The following table brings together 6 single layers that contain sulfur, with effective hole mass, effective electron mass and band gap for each, as calculated with r2SCAN in the program VASP 6.6.1. The structures themselves were not optimized in this step but had already been relaxed with PBEsol.

| crystal | hole mass (mₑ) | electron mass (mₑ) | band gap (eV) |
|---|---|---|---|
| GaInS2 | 3.869 | 0.2 | 2.586 |
| HfSn3Se6S2 | 0.520 | 0.3 | 0.592 |
| Zr3HfSe6S2 | 0.198 | 0.3 | 0.731 |
| Zr2SeS3 | 0.237 | 0.5 | 1.028 |
| Zr8TeSe3S12 | 0.227 | 0.4 | 0.772 |
| Bi4Sb2Te3S6 | 0.950 | 0.2 | 0.918 |

Taken as a group, the 3 crystals that contain zirconium reach an average effective electron mass of 0.4 mₑ, whereas the rest average 0.2 mₑ. As a rule, crystals with a larger effective hole mass here have a smaller effective electron mass, though the pattern is not without exceptions. Zr2SeS3 and Zr3HfSe6S2 go against the tendency: Zr2SeS3 has the larger effective hole mass of the two (0.237 mₑ against 0.198 mₑ), while its effective electron mass is larger (0.5 mₑ against 0.3 mₑ).